Listed below are 9 crystals of space group P4/nmm together with their Fermi velocity, lattice parameter a and density of states near the Fermi level. These values were obtained from calculations with PBE performed in Quantum ESPRESSO.

| crystal | mean Fermi velocity (×10⁵ m/s) | a (Å) | DOS within 0.2 eV of the Fermi level (states/eV per atom) |
|---|---|---|---|
| ZrAg | 4.82 | 3.495 | 0.578 |
| AlCu | 8.86 | 2.864 | 0.371 |
| ZrCd | 3.99 | 3.119 | 0.737 |
| NiRu | 3.34 | 2.633 | 1.372 |
| PdSi | 7.08 | 3.395 | 0.252 |
| AlAg | 8.90 | 2.890 | 0.394 |
| ZrS | 5.02 | 3.607 | 0.646 |
| TiAg | 3.94 | 2.912 | 0.494 |
| NiMo | 2.14 | 3.140 | 1.256 |

In most cases, a higher Fermi velocity was accompanied by a lower density of states near the Fermi level. A comparison of AlAg and PdSi gave a contrary result: AlAg had a higher Fermi velocity (8.90 ×10⁵ m/s, against 7.08 ×10⁵ m/s for PdSi), but its density of states near the Fermi level was higher (0.394 states/eV per atom, against 0.252 states/eV per atom). Another exception involved ZrS and TiAg. Although ZrS had the higher Fermi velocity, at 5.02 ×10⁵ m/s against 3.94 ×10⁵ m/s for TiAg, its density of states near the Fermi level of 0.646 states/eV per atom was higher than the 0.494 states/eV per atom found for TiAg. The Fermi velocity ranged from 2.14 ×10⁵ m/s for NiMo to 8.90 ×10⁵ m/s for AlAg.